Calculated mean nearest-neighbour distance and density of crystals that contain gallium

The table lists the mean nearest-neighbour distance and density of 16 crystals that contain gallium, calculated with PET-MAD-S 1.6 in UPET. The mean atomic mass is given by the composition and needs no calculation.

```
crystal             mean nearest-neighbour distance (Å)  mean atomic mass (u)  density (g/cm³)
Al4GaN5 (I-4)                                      1.90                    25            3.869
Sc5GaN6 (Cm)                                       2.07                    32            4.039
Ga2O3 (Ia-3)                                       1.94                    37            6.258
Sc3Al3Ga2P8 (Cmm2)                                 2.41                    38            2.775
YAlGa2N4 (R-3m)                                    2.15                    39            6.239
Al3Ga3AsP5 (P3m1)                                  2.38                    43            3.456
GaCl2 (Pnna)                                       2.34                    47            2.802
Ga5In3C6 (Pm)                                      2.04                    55            6.256
Ga4InP5 (Cm)                                       2.37                    55            4.290
Al3GaSb2As2 (Pmm2)                                 2.53                    68            4.339
Y6ZnGaC2 (Fm-3m)                                   2.63                    69            5.006
Ga4SbAs3 (Amm2)                                    2.48                    78            5.338
Ga2InSbAs2 (Imm2)                                  2.52                    88            5.496
Ga2In2Sb2AsP (Cm)                                  2.54                    90            5.329
GaIn5SbAs5 (P3m1)                                  2.61                    95            5.532
GaAuSe2 (I-42d)                                    2.47                   106            7.246
```

The mean nearest-neighbour distance ranges from 1.90 Å for Al4GaN5 to 2.63 Å for Y6ZnGaC2. Crystals with a higher mean atomic mass tend to have a larger mean nearest-neighbour distance. GaAuSe2 and Y6ZnGaC2 are one exception to this tendency: GaAuSe2 has the higher mean atomic mass (106 u against 69 u), yet its mean nearest-neighbour distance is smaller (2.47 Å against 2.63 Å).